### Calculated product of resistivity and mean free path, volume per atom and Drude plasma energy of crystals that contain tin

The table below lists the product of resistivity and mean free path, volume per atom and Drude plasma energy of 6 crystals that contain tin. All values were calculated with PBEsol in VASP.

| crystal | structure | resistivity × mean free path (×10⁻¹⁶ Ω m²) | volume per atom (Å³) | Drude plasma energy (eV) |
|---|---|---|---|---|
| In2Ag2SnSb | P-4m2 | 12.4 | 24.44 | 6.50 |
| IrSn | NiAs type | 11.2 | 19.22 | 6.28 |
| AuPdSn4 | P4/mmm | 10.9 | 23.50 | 6.74 |
| Cu2PdSn | P-6m2 | 8.3 | 16.44 | 7.33 |
| Fe3Sn | Fm-3m | 8.3 | 12.93 | 5.16 |
| Si3Sn | I4/mmm | 4.2 | 17.62 | 13.83 |

In2Ag2SnSb has the largest volume per atom in the table (24.44 Å³), and Fe3Sn the smallest (12.93 Å³). Crystals with a larger product of resistivity and mean free path mostly have a larger volume per atom as well, though this is a tendency and not a strict rule. The trend does not hold for Fe3Sn and Si3Sn. The product of resistivity and mean free path is 8.3 ×10⁻¹⁶ Ω m² for Fe3Sn and 4.2 ×10⁻¹⁶ Ω m² for Si3Sn, while the volume per atom is 12.93 Å³ and 17.62 Å³ respectively, so the volume per atom of Fe3Sn is smaller.